### Crystals that contain antimony: Debye temperature, shear modulus and bulk modulus

Here we have 15 crystals that contain antimony, and for each one the Debye temperature, shear modulus and bulk modulus were calculated with r2SCAN, using GPAW 26.7.0.

| crystal | structure | elastic Debye temperature (K) | shear modulus (GPa) | bulk modulus (GPa) |
|---|---|---|---|---|
| InAlSb2 | P3m1 | 242.00 | 27 | 49.35 |
| Li2Zn2SbP | P-4m2 | 372.72 | 40 | 55.12 |
| GaIn2Sb2As | Imm2 | 235.62 | 28 | 51.05 |
| ScPdSb | half-Heusler | 319.50 | 50 | 108.26 |
| RuSb2 | Pnnm | 373.12 | 88 | 124.09 |
| Al2Ga2SbAs3 | Cmm2 | 344.68 | 42 | 69.58 |
| Al4SbAs3 | P-43m | 371.86 | 41 | 70.13 |
| CsNa2Sb | Heusler | 157.71 | 9 | 19.15 |
| GaSb | zinc blende | 271.02 | 35 | 54.59 |
| Ga3SbP2 | P3m1 | 362.85 | 46 | 73.83 |
| ZnGeSbP | I2_12_12_1 | 324.25 | 40 | 64.42 |
| AlGaSbAs | Pmm2 | 320.38 | 39 | 63.48 |
| Ga2SbAs | P-4m2 | 302.90 | 40 | 62.44 |
| GaAlSb2 | P-4m2 | 283.17 | 34 | 55.22 |
| InSb | wurtzite | 201.94 | 22 | 42.16 |

If you run down the column, RuSb2 has the highest Debye temperature at 373.12 K, and CsNa2Sb has the lowest at 157.71 K. There is a tendency here: where the shear modulus is higher, the Debye temperature is usually higher too. The tendency does not hold for every pair. ScPdSb has the higher shear modulus (50 GPa against 40 GPa for Li2Zn2SbP), yet its Debye temperature of 319.50 K is lower than that of Li2Zn2SbP, at 372.72 K.